Computed lattice parameter a and maximum zone-centre phonon frequency without LO shift for crystals with the wurtzite structure

The following table gives calculated values for 7 crystals with the wurtzite structure. The lattice parameter a and maximum zone-centre phonon frequency without LO shift were computed with HSE06, and all runs were performed with the unnamed plane-wave code.

```json
[
  {"crystal": "BP", "a (Å)": 3.18, "max. phonon at Γ, no LO shift (cm⁻¹)": 838.99},
  {"crystal": "BN", "a (Å)": 2.53, "max. phonon at Γ, no LO shift (cm⁻¹)": 1155.94},
  {"crystal": "MnO", "a (Å)": 3.43, "max. phonon at Γ, no LO shift (cm⁻¹)": 467.87},
  {"crystal": "InP", "a (Å)": 4.17, "max. phonon at Γ, no LO shift (cm⁻¹)": 336.37},
  {"crystal": "CdTe", "a (Å)": 4.64, "max. phonon at Γ, no LO shift (cm⁻¹)": 141.45},
  {"crystal": "CdO", "a (Å)": 3.63, "max. phonon at Γ, no LO shift (cm⁻¹)": 456.07},
  {"crystal": "ZnO", "a (Å)": 3.25, "max. phonon at Γ, no LO shift (cm⁻¹)": 548.98}
]
```

Arranged by lattice parameter a, the crystals stand in the reverse of the sequence obtained by arranging them by maximum zone-centre phonon frequency without LO shift. The values of lattice parameter a are bounded by those of CdTe and BN, at 4.64 Å and 2.53 Å respectively.